**Crystals of space group R3, calculated effective hole mass and formation energy**

This table contains 12 crystals of space group R3 and their effective hole mass and formation energy, each calculated with PBE in GPAW.

```
crystal,hole mass (mₑ),formation energy (eV/atom)
AlB6Sb7,0.195,0.35
AlFe2BiO6,1.499,-1.55
Ba3CaMg2B3O9F3,4.614,-2.96
Y3ScIn4O12,2.653,-2.52
Na3Ta2AgSb2O12,2.249,-1.92
BaHfFe2O6,1.956,-2.15
Al2GaInS6,0.664,-0.77
Si5SnC6,0.629,-0.03
Zn2SiSnO6,2.148,-1.72
MgTi2CdO6,2.042,-2.56
HfSi5C6,1.123,-0.14
LaAl2BiO6,2.416,-2.64
```

In most cases, a higher formation energy goes with a smaller effective hole mass. The tendency does not hold for Na3Ta2AgSb2O12 and MgTi2CdO6. The formation energy of Na3Ta2AgSb2O12 is higher, −1.92 eV/atom against −2.56 eV/atom, but its effective hole mass, 2.249 mₑ, is larger than that of MgTi2CdO6, 2.042 mₑ.